For 12 films with (11-20) faces, electron affinity, minimum direct gap and ionisation energy were calculated with RPBE using SIESTA. The results are tabulated below. Structural relaxation preceded these calculations and was done with PBEsol.

```
crystal           crystal structure             film  electron affinity (eV)  minimum direct gap (eV)  ionisation energy (eV)
NaScO2(11-20)                  R-3m            6.3 Å                     0.8                      3.4                     4.2
MgScGaO4(11-20)                 R3m            8.2 Å                     2.2                      3.2                     5.4
LaLuY2O6(11-20)                P3m1            5.5 Å                     0.6                      3.2                     3.6
LiGaTe2(11-20)                  R3m            4.3 Å                     3.3                      2.4                     5.7
MgCd3Se3S(11-20)                R3m            8.5 Å                     3.8                      2.1                     5.9
ZnHgSeS(11-20)                 P3m1            8.1 Å                     4.0                      1.7                     5.7
Si3Sn(11-20)                    R3m  6.1 Å, H-capped                     3.2                      1.6                     4.7
Al5AsP2N2(11-20)                R3m            7.1 Å                     3.6                      1.5                     5.0
ZnSnN2(11-20)                  P3m1            3.4 Å                     4.1                      1.3                     5.2
MgGeN2(11-20)                  P3m1            9.6 Å                     3.6                      0.8                     4.4
AlInSbP(11-20)                  R3m           10.5 Å                     4.1                      0.8                     4.4
GeTe(11-20)                     R3m           12.5 Å                     3.7                      0.6                     4.3
```

Of the crystals listed, NaScO2(11-20) has the largest minimum direct gap (3.4 eV) and GeTe(11-20) the smallest minimum direct gap (0.6 eV). The electron affinity and the minimum direct gap largely run against each other: a larger electron affinity usually comes with a smaller minimum direct gap.

One exception is ZnHgSeS(11-20) compared with MgGeN2(11-20): its electron affinity is larger (4.0 eV against 3.6 eV), but its minimum direct gap is larger (1.7 eV against 0.8 eV). A further deviation concerns ZnSnN2(11-20) and GeTe(11-20). Although ZnSnN2(11-20) has the larger electron affinity (4.1 eV, compared with 3.7 eV for GeTe(11-20)), its minimum direct gap is larger, at 1.3 eV compared with 0.6 eV for GeTe(11-20). Of the crystals listed, 3 contain oxygen. Their mean minimum direct gap is 3.3 eV, compared with 1.4 eV for the others.